All values in the table are calculated. They cover the longitudinal speed of sound and elastic constant C33 of 10 crystals of space group P-6m2 and come from r2SCAN runs in VASP.

<table>
<tr><th>crystal</th><th>longitudinal speed of sound (km/s)</th><th>C33 (GPa)</th></tr>
<tr><td>InAg3</td><td>3.45</td><td>135.78</td></tr>
<tr><td>TaMoN2</td><td>7.17</td><td>747.91</td></tr>
<tr><td>SiC</td><td>11.95</td><td>549.98</td></tr>
<tr><td>BaAlPb</td><td>3.33</td><td>52.70</td></tr>
<tr><td>NbMoN2</td><td>8.42</td><td>736.80</td></tr>
<tr><td>KSn2AsBr2</td><td>3.21</td><td>60.99</td></tr>
<tr><td>BaAlSi</td><td>5.25</td><td>81.20</td></tr>
<tr><td>Y4As2S3</td><td>5.13</td><td>138.95</td></tr>
<tr><td>KSnPBr2</td><td>3.63</td><td>64.00</td></tr>
<tr><td>BaAlGa</td><td>4.25</td><td>71.75</td></tr>
</table>

- The highest longitudinal speed of sound belongs to SiC (11.95 km/s), the lowest longitudinal speed of sound to KSn2AsBr2 (3.21 km/s).
- The longitudinal speed of sound generally follows the elastic constant C33: where one is higher, the other is usually higher.
- One exception is InAg3, whose elastic constant C33 of 135.78 GPa is higher than the 71.75 GPa of BaAlGa, whilst its longitudinal speed of sound, 3.45 km/s, is lower than 4.25 km/s.